### Computed minimum direct gaps for crystals of space group R-3c

For 7 crystals of space group R-3c, the minimum direct gaps given below were obtained from TPSS calculations carried out in VASP. The crystal structures used here had previously been relaxed with PBEsol. The mean atomic mass is not a result of the calculations but follows directly from the chemical formula.

```
crystal  minimum direct gap (eV)  mean atomic mass (u)
LuBSe3                       2.0                    85
Al2O3                        6.2                    20
LuBS3                        2.6                    56
MgCO3                        5.8                    17
In2S3                        1.0                    65
LuBO3                        5.6                    47
Ga2S3                        1.0                    47
```

In the series LuBO3 5.6 eV, LuBS3 2.6 eV, LuBSe3 2.0 eV, in which a single element is replaced by those below it in the same group, the minimum direct gap decreases at every step. Minimum direct gap and mean atomic mass are negatively correlated in this set: crystals whose minimum direct gap is larger mostly have a lower mean atomic mass.

LuBSe3 and Ga2S3 run counter to this tendency. With 2.0 eV, LuBSe3 has a larger minimum direct gap than Ga2S3 with 1.0 eV, but a higher mean atomic mass: 85 u compared with 47 u. The 3 crystals that contain oxygen have a mean minimum direct gap of 5.9 eV, compared with 1.6 eV for the others.